Density, transverse speed of sound and band gap calculated for crystals that contain fluorine

A table of 12 crystals that contain fluorine is given below, with the density, transverse speed of sound and band gap of each. These quantities were computed with PBE, and VASP was used for the calculations.

```
crystal	structure	density (g/cm³)	transverse speed of sound (km/s)	band gap (eV)
FeCoF4	Cmmm	4.3	2.73	0.000
Rb2CdHgF6	Fm-3m	5.2	1.81	1.680
MnF2	rutile	3.8	2.67	2.263
LiTlF4	R-3m	6.2	1.61	2.460
LiSbF4	R-3m	4.2	1.84	3.534
NaInF4	R-3m	4.4	2.30	3.963
PbF2	fluorite	7.6	1.74	4.419
KNaGeF6	F-43m	2.9	2.44	5.694
Cs2RbGaF6	Fm-3m	4.4	1.78	5.913
Rb2NaYF6	Fm-3m	3.6	2.28	6.492
Li2ClF	P4/mmm	2.1	3.51	6.619
KYF4	R-3m	3.4	2.78	7.112
```

It can be seen that density and transverse speed of sound mostly run in opposite directions: the crystals with a higher density usually have a lower transverse speed of sound. An exception to this tendency is formed by FeCoF4 and Rb2NaYF6. The density of FeCoF4 is higher (4.3 g/cm³ against 3.6 g/cm³), yet its transverse speed of sound (2.73 km/s) is higher than that of Rb2NaYF6 (2.28 km/s). A further exception is found for NaInF4 and LiSbF4. The higher density is held by NaInF4 (4.4 g/cm³ against 4.2 g/cm³), yet its transverse speed of sound is higher: 2.30 km/s compared with 1.84 km/s for LiSbF4. The highest transverse speed of sound in the table is found for Li2ClF (3.51 km/s), and the lowest transverse speed of sound for LiTlF4 (1.61 km/s). With PBE, band gaps usually come out smaller than those found by measurement. Some of the crystals considered here exist only on paper, and calculations of this kind cannot show whether all of them can be made.